Below are 12 crystals that contain copper, each with its formation energy and degree of spin polarisation near the Fermi level as calculated with PBE in the unnamed code.

| crystal | structure | formation energy (eV/atom) | degree of spin polarisation (%) |
|---|---|---|---|
| Ca2CuOsO6 | Fm-3m | -1.61 | 37 |
| ZnCuO2 | P-4m2 | -0.86 | 48 |
| CdCu2SnO4 | P-3m1 | -0.77 | 43 |
| MnCuAuPt | Pmm2 | -0.20 | 3 |
| FeCu4 | R-3m | 0.07 | 35 |
| Co2Cu | I4/mmm | 0.11 | 67 |
| Co2Cu3 | R-3m | 0.12 | 61 |
| CuAuPtRu | Pmm2 | 0.14 | 9 |
| NiCu2Ru | Cm | 0.19 | 24 |
| CoCu | CsCl type | 0.27 | 68 |
| Cu3Ru | Fm-3m | 0.32 | 63 |
| TiCu | NiAs type | 0.33 | 40 |

In this table, the formation energy and the degree of spin polarisation near the Fermi level show no clear relation.